**Calculated band gaps of crystals of space group R-3c**

We compute the band gaps of 15 crystals of space group R-3c with LDA, using FLEUR MaX-R8.1, and collect the results in the table below. The crystal structures come from a prior relaxation with r2SCAN. Unlike the other columns, the mean atomic mass is not a calculated result. It follows from the formula alone. The band gaps here follow LDA, which usually gives smaller values than measurement.

```
crystal	band gap (eV)	mean atomic mass (u)
Lu2Te3	1.0	147
Lu2Se3	1.8	117
In2Se3	0.0	93
Lu2S3	2.3	89
Y2Se3	1.9	83
Lu2O3	3.9	80
TaAgO3	1.8	67
Zr3C2	0.0	60
In2O3	1.1	56
LiBiO3	0.7	53
LaCuO3	0.0	50
TeO3	1.5	44
LaAlO3	3.8	43
YAlO3	5.0	33
V2O3	0.0	30
```

The band gap drops steadily through Lu2O3 3.9 eV, Lu2S3 2.3 eV, Lu2Se3 1.8 eV, Lu2Te3 1.0 eV, where a single element descends its group. In this set, the mean atomic mass does not follow the band gap in any evident way.